## Table of mean nearest-neighbour distance and bulk modulus for crystals that contain mercury

Here you'll find 15 crystals that contain mercury. For each, the mean nearest-neighbour distance and bulk modulus were calculated with PET-OMat-S in UPET.

| crystal | structure | mean nearest-neighbour distance (Å) | bulk modulus (GPa) |
|---|---|---|---|
| MgHgTeSe | P4/mmm | 2.9345 | 51 |
| MgCdHg3Te5 | Imm2 | 2.8611 | 33 |
| ZrHgIr4 | F-43m | 2.7778 | 223 |
| Hg4TeSeS2 | Amm2 | 2.6601 | 42 |
| Mg2Hg2TeSe3 | R3m | 2.6553 | 40 |
| Hg3TeS2 | P3m1 | 2.6320 | 41 |
| CdHgSeS | Ima2 | 2.6155 | 47 |
| Hg4SeS3 | Pmm2 | 2.6116 | 47 |
| BeHg2Te3 | Imm2 | 2.6025 | 39 |
| Hg7SeS6 | Imm2 | 2.6019 | 47 |
| HgPdSi2 | Cmcm | 2.5715 | 87 |
| Mn2HgSi | P4/mmm | 2.5472 | 111 |
| ZnHgSe2 | P3m1 | 2.5465 | 48 |
| AgHgSCl | Pmma | 2.5089 | 24 |
| Be3HgTe2S2 | P3m1 | 2.2925 | 59 |

Among these, MgHgTeSe has the largest mean nearest-neighbour distance (2.9345 Å) and Be3HgTe2S2 has the smallest mean nearest-neighbour distance (2.2925 Å). In this table, the mean nearest-neighbour distance and the bulk modulus don't seem to be related in any clear way.